This table collects calculated density of states near the Fermi level and change in volume per atom for 16 point defects in crystals that contain arsenic, obtained with PBEsol in the unnamed code.

| crystal | crystal structure | defect | DOS within 0.4 eV of the Fermi level (states/eV per atom) | change in volume (%) |
|---|---|---|---|---|
| CuAsS | Pnma | 12.5% P | 0.11 | -1.23 |
| Ga4Sb3As | P-43m | Si-doped, cell of 32 atoms | 0.12 | -0.53 |
| ZrZn4Sb2As2 | P4/mmm | Hf-doped, cell of 36 atoms | 0.29 | -0.22 |
| La3Pd3As4 | I-43d | 8.33% Zn | 0.70 | 0.03 |
| EuCd2As2 | P-3m1 | Y-doped, cell of 30 atoms | 0.57 | -0.76 |
| BaRu2As2 | I4/mmm | P-doped, cell of 25 atoms | 0.39 | -0.69 |
| InAs | rock salt | Cd-doped, cell of 32 atoms | 0.55 | -0.41 |
| In7Sb2As5 | C2/m | S-doped, cell of 28 atoms | 0.46 | -1.76 |
| AlGaAsN | P3m1 | Be-doped, −1% biaxial strain in the (0001) plane, cell of 36 atoms | 0.14 | -0.63 |
| Cu3AsS4 | Pmn2_1 | P-doped, cell of 32 atoms | 0.28 | -0.01 |
| Ga4In2Sb5As | Pm | 10% Sn | 0.12 | -0.33 |
| Ba2Mn3As2O2 | I-4m2 | Ge-doped, cell of 36 atoms | 0.36 | 0.02 |
| SrCuAs | P6_3/mmc | 12.5% Sn | 0.17 | 2.65 |
| Mg3Ni3As4 | P-43m | Al-doped, cell of 30 atoms | 0.44 | -0.54 |
| TlBAsP | R3m | 7.69% Ge | 0.18 | -0.46 |
| TiAs | NiAs type | Co-doped, −0.8% biaxial strain in the (0001) plane, cell of 36 atoms | 0.76 | -0.90 |

Among these crystals, the density of states near the Fermi level is highest for Co-doped TiAs (0.76 states/eV per atom) and lowest for CuAsS with 12.5% P (0.11 states/eV per atom). Comparing the change in volume per atom with the density of states near the Fermi level across the table reveals no clear pattern. With a change in volume per atom of -0.53 %, Si-doped Ga4Sb3As is very close to Al-doped Mg3Ni3As4 (-0.54 %), but its density of states near the Fermi level of 0.12 states/eV per atom differs clearly from the 0.44 states/eV per atom of Al-doped Mg3Ni3As4. The 3 crystals that contain gallium have a mean density of states near the Fermi level of 0.13 states/eV per atom, while the others have one of 0.40 states/eV per atom.